The table below lists the mean nearest-neighbour distance, maximum zone-centre phonon frequency without LO shift and c-axis lattice thermal conductivity at 300 K of 6 crystals of space group P3m1 that contain phosphorus, calculated with PET-MAD-S 1.6+D3(BJ) in UPET.

| crystal | mean nearest-neighbour distance (Å) | max. phonon at Γ, no LO shift (cm⁻¹) | c-axis lattice thermal conductivity at 300 K (W/(m K)) |
|---|---|---|---|
| In6As5P | 2.6069 | 313 | 20 |
| Al6As5P | 2.4248 | 447 | 42 |
| Ga6As5P | 2.4172 | 361 | 23 |
| AlInP2 | 2.4045 | 416 | 28 |
| GaAlP2 | 2.3537 | 442 | 49 |
| AlBP2 | 2.0772 | 706 | 66 |

In6As5P has the largest mean nearest-neighbour distance in the table, 2.6069 Å, and AlBP2 the smallest, 2.0772 Å. As a rule, the mean nearest-neighbour distance tends to be smaller where the c-axis lattice thermal conductivity at 300 K is higher. An example that does not fit is Al6As5P, whose c-axis lattice thermal conductivity at 300 K (42 W/(m K)) is higher than that of Ga6As5P (23 W/(m K)), although its mean nearest-neighbour distance (2.4248 Å) is larger than that of Ga6As5P (2.4172 Å).